## Results for crystals of four elements: longitudinal speed of sound, Young's modulus, minimum optical phonon frequency and bulk modulus

We calculated longitudinal speed of sound, Young's modulus, minimum optical phonon frequency and bulk modulus for 18 crystals of four elements. All values come from GFN1-xTB calculations carried out in tblite 0.8.0.

| crystal | longitudinal speed of sound (km/s) | Young's modulus (GPa) | min. optical phonon at Γ (cm⁻¹) | bulk modulus (GPa) |
|---|---|---|---|---|
| Al3Ga3As5N (Pmm2) | 4.8 | 74.5 | 39.1 | 66 |
| Al6As3P2N (P31m) | 5.9 | 82.1 | 69.0 | 71 |
| Si5Ge4SnC2 (Cm) | 6.0 | 116.0 | 67.0 | 92 |
| Ga5InSbAs5 (P3m1) | 4.2 | 65.1 | 23.5 | 58 |
| AlGa2In3P6 (Cm) | 5.3 | 82.9 | 50.9 | 70 |
| In4As2PN (I-4) | 3.9 | 49.1 | 26.1 | 60 |
| AlGaIn4P6 (P3m1) | 5.1 | 75.2 | 32.5 | 69 |
| Al6GaAs6P (Cm) | 5.2 | 77.5 | 51.9 | 66 |
| B4SbAs2P (R3m) | 7.6 | 273.9 | 81.8 | 150 |
| Ga3InAsN3 (P3m1) | 4.6 | 81.5 | 43.6 | 78 |
| Al4As2PN (I-4) | 6.0 | 91.0 | 83.3 | 74 |
| AlGaInP3 (Cm) | 5.7 | 88.1 | 68.4 | 72 |
| GaInAsP (P3m1) | 4.5 | 71.3 | 38.8 | 64 |
| AlGa4InAs6 (P3m1) | 4.3 | 67.2 | 22.4 | 60 |
| B7As2P3N2 (Imm2) | 9.7 | 330.6 | 104.6 | 188 |
| GaInAsP3 (P3m1) | 4.4 | 42.3 | 54.1 | 62 |
| B4SbAsP2 (R3m) | 8.0 | 275.6 | 81.7 | 149 |
| Al2Ga2SbP3 (Pm) | 5.6 | 87.6 | 48.2 | 69 |

The highest longitudinal speed of sound in the table belongs to B7As2P3N2 (9.7 km/s), the lowest to In4As2PN (3.9 km/s). In most pairs of crystals, the one with the higher longitudinal speed of sound also has the higher Young's modulus. The tendency does not hold for Al6As3P2N and Al2Ga2SbP3. Although the longitudinal speed of sound of Al6As3P2N is higher (5.9 km/s compared with 5.6 km/s), its Young's modulus of 82.1 GPa is lower than the 87.6 GPa of Al2Ga2SbP3. Here, too, the tendency does not hold. For AlGaIn4P6, the longitudinal speed of sound is higher than for Ga3InAsN3 (5.1 km/s and 4.6 km/s), whereas the Young's modulus is lower (75.2 GPa and 81.5 GPa). Averaged over the 3 crystals that contain boron, the longitudinal speed of sound is 8.4 km/s, while the remaining crystals average 5.0 km/s.